Poisson's ratio, Young's modulus and lattice parameter a in a set of crystals with the rock-salt structure

For 9 crystals with the rock-salt structure, the Poisson's ratio, Young's modulus and lattice parameter a were calculated with vdW-DF-cx, using SIESTA, and are listed in the table.

| crystal | Poisson's ratio | Young's modulus (GPa) | a (Å) |
|---|---|---|---|
| BN | 0.15 | 790.16 | 3.50 |
| TiN | 0.22 | 484.16 | 4.23 |
| HfN | 0.26 | 400.48 | 4.52 |
| ScN | 0.18 | 391.47 | 4.48 |
| PbS | 0.27 | 80.76 | 5.96 |
| InAs | 0.32 | 73.52 | 5.71 |
| NaF | 0.21 | 72.09 | 4.71 |
| CdTe | 0.31 | 66.09 | 6.04 |
| SnTe | 0.25 | 65.82 | 6.36 |

Of all entries, BN shows the smallest lattice parameter a, 3.50 Å, while SnTe shows the largest, 6.36 Å. In most cases, a crystal whose Young's modulus is higher has a smaller lattice parameter a.

For PbS and NaF, the relation is reversed. The Young's modulus of PbS is higher (80.76 GPa against 72.09 GPa), but its lattice parameter a is larger (5.96 Å against 4.71 Å). On average, the lattice parameter a is 4.18 Å for the 4 crystals that contain nitrogen, and 5.76 Å for the rest.